### Band gaps of crystals of space group P1

This table holds calculated band gaps of 7 crystals of space group P1. Method: revPBE, program: GPAW. Before these calculations, each structure was relaxed with PBEsol. The mean atomic mass is not a calculated result. It follows from the formula.

<table>
<tr><th>crystal</th><th>band gap (eV)</th><th>mean atomic mass (u)</th></tr>
<tr><td>In12BiSb2As3P6</td><td>0.0</td><td>93.37</td></tr>
<tr><td>In12Bi2SbAs3P6</td><td>0.0</td><td>97.01</td></tr>
<tr><td>In4BiAsP2</td><td>0.0</td><td>100.64</td></tr>
<tr><td>Al3Ga4InSb8</td><td>0.3</td><td>90.55</td></tr>
<tr><td>YAlGaN3</td><td>2.5</td><td>37.94</td></tr>
<tr><td>Sc2Al4GaInO12</td><td>3.7</td><td>28.72</td></tr>
<tr><td>HfSiGeO6</td><td>4.6</td><td>41.69</td></tr>
</table>

Mean band gap: 0.0 eV for the 3 crystals that contain phosphorus, 2.8 eV for the rest. Where the band gap is larger, the mean atomic mass is usually lower. An exception: HfSiGeO6 has a larger band gap than YAlGaN3 (4.6 eV against 2.5 eV), while its mean atomic mass is higher (41.69 u against 37.94 u).